# Table: longitudinal speed of sound, electronic permittivity, birefringence and maximum zone-centre phonon frequency without LO shift of crystals of three elements

We look at 8 crystals of three elements. Their longitudinal speed of sound, electronic permittivity, birefringence and maximum zone-centre phonon frequency without LO shift were calculated with PBE. The code was VASP.

```
crystal,longitudinal speed of sound (km/s),electronic relative permittivity,"birefringence, extraordinary less ordinary index","max. phonon at Γ, no LO shift (cm⁻¹)"
Al5InP6 (P31m),7.0,8.57,0.055,434.9
Ag2BrCl (P4/mmm),3.0,5.40,0.006,141.3
GaAlN2 (R3m),8.5,5.22,-0.002,691.2
AlBN2 (P-4m2),12.2,4.83,0.005,926.9
SrSnO3 (cubic perovskite),6.5,4.42,0.000,652.9
CdSnF4 (R-3m),4.4,3.42,0.032,309.4
K8SeS3 (Pm-3m),4.0,3.15,0.000,170.3
Na2BrCl (P4/mmm),3.8,2.65,-0.003,169.2
```

AlBN2 has the highest longitudinal speed of sound, at 12.2 km/s. Ag2BrCl has the lowest, at 3.0 km/s. Crystals with a higher longitudinal speed of sound mostly have a higher maximum zone-centre phonon frequency without LO shift as well. The tendency does not hold for Al5InP6 and SrSnO3. The longitudinal speed of sound is 7.0 km/s for Al5InP6 and 6.5 km/s for SrSnO3. The maximum zone-centre phonon frequency without LO shift is 434.9 cm⁻¹ for Al5InP6 and 652.9 cm⁻¹ for SrSnO3, so lower for Al5InP6. Group the crystals. 3 of them contain aluminium, with a mean longitudinal speed of sound of 9.2 km/s. The others give a mean of 4.3 km/s.